**Ionisation energy and minimum direct gap in films with (100) faces, calculated values**

This table covers 17 films with (100) faces. It shows the ionisation energy and minimum direct gap of each. The values were computed with HSE06@PBE, using GPAW 26.7.0. The geometry of each crystal was first relaxed with PBEsol.

```json
[
  {"crystal": "Ga2SeS(100)", "crystal structure": "Pmn2_1", "film": "5.6 Å", "ionisation energy (eV)": 5.96, "minimum direct gap (eV)": 0.984},
  {"crystal": "Ba2CdAs2(100)", "crystal structure": "Cmc2_1", "film": "9.1 Å", "ionisation energy (eV)": 3.77, "minimum direct gap (eV)": 1.073},
  {"crystal": "GaInTeS(100)", "crystal structure": "Pmn2_1", "film": "8.2 Å", "ionisation energy (eV)": 5.73, "minimum direct gap (eV)": 1.156},
  {"crystal": "Al2GaSb3(100)", "crystal structure": "Imm2", "film": "8.7 Å", "ionisation energy (eV)": 5.03, "minimum direct gap (eV)": 1.353},
  {"crystal": "TeSe5(100)", "crystal structure": "C2", "film": "10.5 Å", "ionisation energy (eV)": 6.07, "minimum direct gap (eV)": 1.499},
  {"crystal": "Ag3PS4(100)", "crystal structure": "Pmn2_1", "film": "11.3 Å", "ionisation energy (eV)": 6.36, "minimum direct gap (eV)": 2.925},
  {"crystal": "ZnSiN2(100)", "crystal structure": "Pna2_1", "film": "5.2 Å", "ionisation energy (eV)": 6.53, "minimum direct gap (eV)": 3.791},
  {"crystal": "Li2SnO3(100)", "crystal structure": "Cmc2_1", "film": "5.0 Å", "ionisation energy (eV)": 7.51, "minimum direct gap (eV)": 4.132},
  {"crystal": "SiO2(100)", "crystal structure": "Pna2_1", "film": "10.2 Å", "ionisation energy (eV)": 8.24, "minimum direct gap (eV)": 4.246},
  {"crystal": "RbGeCl3(100)", "crystal structure": "P2_1/m", "film": "16.4 Å", "ionisation energy (eV)": 6.46, "minimum direct gap (eV)": 4.715},
  {"crystal": "GaNO4(100)", "crystal structure": "I-4", "film": "9.1 Å", "ionisation energy (eV)": 9.17, "minimum direct gap (eV)": 5.292},
  {"crystal": "CsSrBr3(100)", "crystal structure": "Pnma", "film": "8.4 Å", "ionisation energy (eV)": 7.40, "minimum direct gap (eV)": 5.362},
  {"crystal": "HfO2(100)", "crystal structure": "Pca2_1", "film": "5.2 Å", "ionisation energy (eV)": 8.65, "minimum direct gap (eV)": 5.922},
  {"crystal": "Al2O3(100)", "crystal structure": "C2/m", "film": "5.8 Å", "ionisation energy (eV)": 8.37, "minimum direct gap (eV)": 6.076},
  {"crystal": "K2MgCl4(100)", "crystal structure": "I4/mmm", "film": "9.8 Å", "ionisation energy (eV)": 7.30, "minimum direct gap (eV)": 6.246},
  {"crystal": "SrCa2F6(100)", "crystal structure": "I4/mmm", "film": "5.9 Å", "ionisation energy (eV)": 8.18, "minimum direct gap (eV)": 7.272},
  {"crystal": "MgF2(100)", "crystal structure": "rutile", "film": "6.9 Å", "ionisation energy (eV)": 11.31, "minimum direct gap (eV)": 8.796}
]
```

Crystals with a larger minimum direct gap mostly have a higher ionisation energy as well. This is a tendency, not a strict rule. Compare K2MgCl4(100) with SiO2(100). The minimum direct gap is larger for K2MgCl4(100), at 6.246 eV against 4.246 eV. The ionisation energy of K2MgCl4(100), 7.30 eV, is nevertheless lower than that of SiO2(100), 8.24 eV. Split the table by whether the crystals contain oxygen. The 5 that do have a mean ionisation energy of 8.39 eV. The rest have 6.67 eV. The ionisation energy ranges from 3.77 eV to 11.31 eV. The low end is Ba2CdAs2(100). The high end is MgF2(100).